# Calculated Young's modulus and mean nearest-neighbour distance of crystals that contain aluminium

For 20 crystals that contain aluminium, we calculated the Young's modulus and mean nearest-neighbour distance using GFN1-xTB as implemented in tblite 0.8.0, and the results are collected here.

| crystal | structure | Young's modulus (GPa) | mean nearest-neighbour distance (Å) |
|---|---|---|---|
| AlB5As2P4 | Cm | 227 | 2.032 |
| Al4AsP3 | I-42m | 92 | 2.395 |
| Al4AsP3 | Cm | 92 | 2.391 |
| Al6AsP5 | P3m1 | 91 | 2.397 |
| Al5GaAs2P4 | Pm | 91 | 2.390 |
| Al4GaInP6 | Cm | 88 | 2.408 |
| Al2AsP | C2 | 86 | 2.388 |
| Al3As2P | Cc | 83 | 2.384 |
| AlGa2In3P6 | P31m | 83 | 2.435 |
| Al5GaAs4P2 | Cm | 82 | 2.388 |
| Al3As2P | P6_3mc | 81 | 2.394 |
| AlInP2 | I-42d | 80 | 2.429 |
| Al4As3P | P-4m2 | 79 | 2.401 |
| AlGa6As5P2 | Cm | 77 | 2.447 |
| AlGa4As5 | R3m | 75 | 2.473 |
| Al3Ga4As7 | R3m | 74 | 2.446 |
| AlIn4P5 | I-4m2 | 71 | 2.523 |
| AlGa2In3As3P3 | Cm | 66 | 2.450 |
| Al5Ga3As4P4 | Cm | 60 | 2.423 |
| AlGaInAs3 | Cc | 58 | 2.426 |

AlIn4P5 shows the largest mean nearest-neighbour distance in the table, at 2.523 Å, while AlB5As2P4 shows the smallest, at 2.032 Å. Crystals with a higher Young's modulus tend to have a smaller mean nearest-neighbour distance. Al4AsP3 (I-42m) and Al3As2P (Cc) go against this trend: Al4AsP3 (I-42m) has the higher Young's modulus of the two (92 GPa against 83 GPa), yet its mean nearest-neighbour distance is larger (2.395 Å against 2.384 Å). The calculations say nothing about whether each of these crystals can be made, and a few are so far only on paper.